**On the maximum gap near the Fermi level, maximum shift of a host atom and outward shift of the neighbours of nitrogen vacancies**

We consider here 14 nitrogen vacancies, whose maximum gap near the Fermi level, maximum shift of a host atom and outward shift of the neighbours were computed with PBEsol in the unnamed plane-wave code and are listed in the table that follows.

```
crystal     crystal structure                                                                                            defect  max. gap near the Fermi level (eV)  max. shift of a host atom (Å)  mean outward shift of neighbours (Å)
ScAlN2                 P4/mmm                                               N vacancy (next to 4 Al and 2 Sc), cell of 63 atoms                               0.324                          0.130                                  0.08
YScGaN3                  P3m1                                                N vacancy (next to 3 Sc and 3 Y), cell of 23 atoms                               0.439                          0.071                                  0.05
Y3Sc4GaN8                Pmmm                                                N vacancy (next to 2 Sc and 4 Y), cell of 31 atoms                               0.457                          0.159                                  0.06
Sc3AlN4                  R-3m                                                        N vacancy (next to 6 Sc), cell of 31 atoms                               0.272                          0.061                                  0.06
Si5GeN8                  R-3m                                                        N vacancy (next to 4 Si), cell of 27 atoms                               1.578                          0.048                                  0.03
AlGaIn2N4                P2_1                                               N vacancy (next to 1 Ga and 3 In), cell of 31 atoms                               1.606                          0.195                                 −0.10
ScAl2GaN4                  Pm  N vacancy (next to 1 Al, 1 Ga and 2 Sc), +3% biaxial strain in the (010) plane, cell of 31 atoms                               1.244                          0.165                                 −0.06
CsCN                     Amm2                                                                       N vacancy, cell of 35 atoms                               2.247                          0.787                                 −0.79
Ga3In2N5                  R3m                                                         N vacancy (site 5 of 5), cell of 29 atoms                               0.618                          0.129                                  0.02
Sc2InN3                 P-3m1                                               N vacancy (next to 3 In and 3 Sc), cell of 23 atoms                               0.614                          0.085                                  0.03
SiGe5N8                    Pm                                                         N vacancy (site 7 of 8), cell of 27 atoms                               0.709                          0.158                                 −0.12
Si2Ge3SnN8                 Pm                                                         N vacancy (site 2 of 8), cell of 27 atoms                               0.697                          0.627                                 −0.13
GaAlN2                   P3m1                                                         N vacancy (site 6 of 6), cell of 47 atoms                               1.873                          0.083                                 −0.07
YSc2Ga2N5                R-3m                                               N vacancy (next to 3 Ga and 3 Sc), cell of 29 atoms                               0.735                          0.089                                  0.07
```

Taken as a whole, the table shows the maximum gap near the Fermi level decreasing as the outward shift of the neighbours increases, albeit not in every case. Compare the N vacancy in Si5GeN8 with the N vacancy in Si2Ge3SnN8: the outward shift of the neighbours is larger for the N vacancy in Si5GeN8 (0.03 Å, against −0.13 Å), whereas the maximum gap near the Fermi level is larger (1.578 eV, against 0.697 eV). The outward shift of the neighbours ranges from −0.79 Å for the N vacancy in CsCN to 0.08 Å for the N vacancy in ScAlN2. Those crystals that contain scandium, 7 in number, average 0.04 Å in outward shift of the neighbours, whereas the rest average −0.17 Å.